Elastic constant C44, elastic constant C13 and transverse speed of sound of crystals that contain nickel

Each row is one of 15 crystals that contain nickel. The columns give the elastic constant C44, elastic constant C13 and transverse speed of sound. These are calculated values, obtained with PET-OMat-S in UPET 0.3.1.

| crystal | structure | C44 (GPa) | C13 (GPa) | transverse speed of sound (km/s) |
|---|---|---|---|---|
| Fe2NiPt | I4/mmm | 186.60 | 19 | 3.190 |
| MnCo2Ni4Ru | P-4m2 | 123.52 | 140 | 3.012 |
| AlNiCu3 | R3m | 51.16 | 96 | 2.623 |
| Ni2IrRuSi8 | P4/mmm | 54.04 | 134 | 2.701 |
| FeNi3PdPt3 | P-4m2 | 96.30 | 153 | 2.325 |
| Ni3Ag4Mo | R3m | 40.05 | 85 | 1.909 |
| Co2NiPd2 | R3m | 61.38 | 110 | 2.727 |
| NiPdGe4 | R-3m | 26.98 | 75 | 1.851 |
| MnNi4Pd2Pt | P4mm | 100.67 | 133 | 2.579 |
| Fe9Co5Ni2 | P4/mmm | 115.84 | 157 | 2.723 |
| V2CoNi2Si4 | P3m1 | 72.07 | 128 | 3.021 |
| Co6NiPdSi8 | R3 | 86.85 | 143 | 3.697 |
| Al2Ni2Ag | R-3m | 51.95 | 76 | 2.608 |
| Ni4HgGe | P-6m2 | 8.52 | 82 | 1.373 |
| CoNiSn2 | P4/mmm | 6.18 | 97 | 0.933 |

As a rule of thumb, a higher transverse speed of sound comes with a higher elastic constant C44 in this table. Some crystals do not follow it. One exception is Ni2IrRuSi8. It has a higher transverse speed of sound than FeNi3PdPt3 (2.701 km/s against 2.325 km/s), but its elastic constant C44 is lower (54.04 GPa against 96.30 GPa).